### Table of minimum optical phonon frequency, band gap and volume per atom for crystals that contain arsenic

The following table covers 12 crystals that contain arsenic and gives their minimum optical phonon frequency, band gap and volume per atom as calculated with PBEsol+D3 in SIESTA 5.4.2.

```
crystal   structure  min. optical phonon at Γ (cm⁻¹)  band gap (eV)  volume per atom (Å³)
Al3AsP2        Imm2                           103.11          1.327                  21.2
Ca2AsCl        R-3m                           106.56          1.272                  25.0
Ga3As2P       I-4m2                            69.61          0.963                  21.9
GaAlAs2         R3m                            61.25          0.940                  22.9
AlInAs2         R3m                            50.72          0.665                  25.4
GaAs       wurtzite                            51.84          0.489                  22.8
GaBAs2          R3m                            79.13          0.475                  18.1
AlTlAsP         R3m                            44.60          0.298                  24.7
CuAsN2        I-42d                            83.46          0.000                  11.1
Al2BiAs        P3m1                            40.50          0.000                  27.1
GaIn2As3      I-4m2                            45.72          0.000                  26.4
GaInAs2        P3m1                            40.55          0.000                  25.4
```

In general, where the minimum optical phonon frequency is higher, the volume per atom is smaller. One exception is Ca2AsCl compared with Ga3As2P. Its minimum optical phonon frequency is higher (106.56 cm⁻¹ against 69.61 cm⁻¹), while its volume per atom is larger (25.0 Å³ against 21.9 Å³). For the 3 crystals that contain indium, the minimum optical phonon frequency averages 45.66 cm⁻¹. The rest average 71.12 cm⁻¹. Ca2AsCl tops the table in minimum optical phonon frequency with 106.56 cm⁻¹. Al2BiAs sits at the bottom with 40.50 cm⁻¹.